Maximum gap near the Fermi level and maximum atomic spin moment: values for point defects in crystals that contain indium

Listed here are 14 point defects in crystals that contain indium with their maximum gap near the Fermi level and maximum atomic spin moment. The values were calculated with PBEsol, using SIESTA 5.4.2. The geometries were taken from an earlier relaxation with PBE.

```
crystal      crystal structure                                                                  defect  max. gap near the Fermi level (eV)  max. spin moment of an atom (μB)
AlIn3O6                     R3                              In vacancy (site 2 of 3), cell of 39 atoms                                1.36                              0.49
TaInO4                    P2/c                                            Ta vacancy, cell of 23 atoms                                2.86                              0.93
GaInCdO4                  Imma                                            Cd vacancy, cell of 27 atoms                                0.70                              0.53
ZnAlInO4                   R3m                                            Al vacancy, cell of 48 atoms                                1.71                              0.42
ScAl2InO6                   R3                                              Cd-doped, cell of 40 atoms                                2.88                              0.09
Y2AlGa2InN6                 P1                               Y vacancy (site 1 of 2), cell of 35 atoms                                1.45                              0.75
Ga2In2SeS3                  Pm                                              Pb-doped, cell of 32 atoms                                0.86                              0.23
CsInWMoO8                 P3m1                                       Cs interstitial, cell of 37 atoms                                3.33                              0.30
AlInO3                     R32                                              Pb-doped, cell of 40 atoms                                0.95                              0.21
YSc2In2N5                 R-3m                                              Pb-doped, cell of 30 atoms                                0.60                              0.18
Y3InN4                    R-3m  In vacancy, +1.2% biaxial strain in the (0001) plane, cell of 31 atoms                                1.05                              0.13
Sc4InN5                   Immm                                        N interstitial, cell of 31 atoms                                0.24                              0.26
AlGaIn2N4                 P3m1                                            Ga vacancy, cell of 31 atoms                                0.38                              0.61
InGaZnO4                   R3m                                               N-doped, cell of 28 atoms                                0.79                              0.48
```

The maximum gap near the Fermi level ranges from 0.24 eV for the N interstitial in Sc4InN5 to 3.33 eV for the Cs interstitial in CsInWMoO8. The maximum atomic spin moment and the maximum gap near the Fermi level show no clear relation in this table. Among the entries, 8 crystals contain oxygen. Their mean maximum gap near the Fermi level is 1.82 eV, while that of the others is 0.76 eV.